The table lists the density of states near the Fermi level, volume per atom and density of 11 crystals of space group P3m1, calculated with PBE+D4 in CP2K 2026.2.

```
crystal,DOS within 0.2 eV of the Fermi level (states/eV per atom),volume per atom (Å³),density (g/cm³)
SrZnAlSi2,0.357,21.89,3.583
AlIn2AsN2,0.225,17.24,5.772
AlInSbN,0.223,21.64,5.324
GaInSbN,0.213,21.86,6.082
AlIn2Sb2N,0.207,25.98,5.477
LiGaSeS,0.186,21.11,3.691
Hg2PCl,0.152,28.67,6.770
GaBSbN,0.134,15.17,5.919
InBSbN,0.134,17.44,6.221
In2PN,0.123,20.56,5.544
Al2BSb2As,0.095,23.92,4.434
```

The largest and smallest values of volume per atom are found for Hg2PCl (28.67 Å³) and GaBSbN (15.17 Å³) respectively. The density and the volume per atom show no clear relation in this table. Density is the mean atomic mass divided by the volume per atom. With mass in u and volume in Å³, multiplying by 1.6605 gives g/cm³. A close match in density (5.477 g/cm³ for AlIn2Sb2N, 5.544 g/cm³ for In2PN) does not carry over to volume per atom, which is 25.98 Å³ for AlIn2Sb2N and 20.56 Å³ for In2PN. Of the crystals listed, 7 contain nitrogen. Their mean volume per atom is 19.98 Å³, while the others average 23.90 Å³. These calculations do not establish that every crystal listed can be made. Some are known only on paper.